## Effective hole mass, band gap and effective electron mass of crystals that contain selenium

The table lists the effective hole mass, band gap and effective electron mass of 9 crystals that contain selenium, calculated with PBE+D3 in GPAW 26.7.0. Structures: relaxed with PBE+D3(BJ) before these calculations. Mean atomic mass: taken from the formula, not from the calculations.

| crystal | hole mass (mₑ) | band gap (eV) | electron mass (mₑ) | mean atomic mass (u) |
|---|---|---|---|---|
| Ga6Se5S (Cm) | 0.234 | 0.875 | 0.12 | 70 |
| In2SeS (P-1) | 0.316 | 0.717 | 0.25 | 85 |
| Ga3InSe3S (P3m1) | 0.242 | 0.692 | 0.12 | 74 |
| As2Se3 (C2/m) | 0.216 | 0.488 | 0.21 | 77 |
| Sn3Se5S (R3) | 0.594 | 0.462 | 0.28 | 87 |
| GaIn2Se3 (Cm) | 0.135 | 0.413 | 0.08 | 89 |
| GaIn2Se2S (Cm) | 0.158 | 0.409 | 0.09 | 82 |
| GaIn3Se3S (P3m1) | 0.148 | 0.394 | 0.09 | 85 |
| Bi4Sb4Te5Se6S (Pm) | 0.168 | 0.342 | 0.24 | 123 |

Effective electron mass: maximum 0.28 mₑ (Sn3Se5S), minimum 0.08 mₑ (GaIn2Se3). In most cases, the crystal with the larger effective electron mass also has the larger effective hole mass. This does not hold for Bi4Sb4Te5Se6S and Ga3InSe3S. The effective electron mass of Bi4Sb4Te5Se6S, 0.24 mₑ, exceeds the 0.12 mₑ of Ga3InSe3S, but the effective hole mass of Bi4Sb4Te5Se6S is smaller: 0.168 mₑ against 0.242 mₑ. For the 5 crystals that contain gallium, the effective electron mass averages 0.10 mₑ. For the remaining crystals it averages 0.24 mₑ. It remains open from these calculations whether all of these crystals can be made. Some of them are known only on paper.